# Computed values of minimum direct gap and effective hole mass, crystals that contain titanium

This table holds the calculated minimum direct gap and effective hole mass of 6 crystals that contain titanium. The calculations were done in FLEUR MaX-R8.1 at the PW91 level. The crystal structures had been relaxed with PBE before these calculations.

```
crystal            structure  minimum direct gap (eV)  hole mass (mₑ)
HfTiO4               P-42_1m                    2.431             2.6
Sr2TiO4               I4/mmm                    2.150             1.5
TiO2                P4_2/mnm                    1.839             3.4
PbTiO3      cubic perovskite                    1.664             0.4
TiSiC2                   R3m                    1.381             1.4
Ti2Pt2SiGe               R3m                    1.186             0.7
```

The effective hole mass is largest for TiO2 (3.4 mₑ) and smallest for PbTiO3 (0.4 mₑ). On the whole, a larger minimum direct gap tends to come with a larger effective hole mass. HfTiO4 and TiO2 go against this tendency. With a minimum direct gap of 2.431 eV, HfTiO4 is above TiO2 (1.839 eV), while the effective hole mass of HfTiO4, 2.6 mₑ, is smaller than that of TiO2, 3.4 mₑ.